The table lists volume per atom and Young's modulus for 10 crystals that contain titanium. All values were calculated with SevenNet-0 in SevenNet 0.13.0.

| crystal | structure | volume per atom (Å³) | Young's modulus (GPa) |
|---|---|---|---|
| ZrHf2Ti3Al2Ni | Pm | 18.2 | 50.8 |
| Ti2AlCu | P3m1 | 15.8 | 50.5 |
| Li4TiNb3 | Im-3m | 14.9 | 60.6 |
| LaTiFe4Si4 | C2/m | 14.4 | 128.9 |
| Ti2CuRu | P4/mmm | 14.7 | 85.3 |
| TiSiO4 | Pmn2_1 | 9.3 | 333.7 |
| TiAl3 | Cu3Au type | 15.8 | 29.0 |
| Sr2TiN2F2 | I4/mmm | 15.1 | 105.7 |
| Zr2TiN3 | P2_1/m | 11.5 | 288.6 |
| Sr2TiBiO6 | P4/mmm | 14.5 | 177.0 |

- For the volume per atom, TiSiO4 marks the low end of the table and ZrHf2Ti3Al2Ni the high end.
- As a tendency, a higher Young's modulus goes with a smaller volume per atom.
- ZrHf2Ti3Al2Ni and TiAl3 go against the tendency. The Young's modulus is higher for ZrHf2Ti3Al2Ni, at 50.8 GPa against 29.0 GPa. Its volume per atom is still larger, at 18.2 Å³ against 15.8 Å³.
- The 3 crystals that contain aluminium have a mean volume per atom of 16.6 Å³. The others average 13.5 Å³.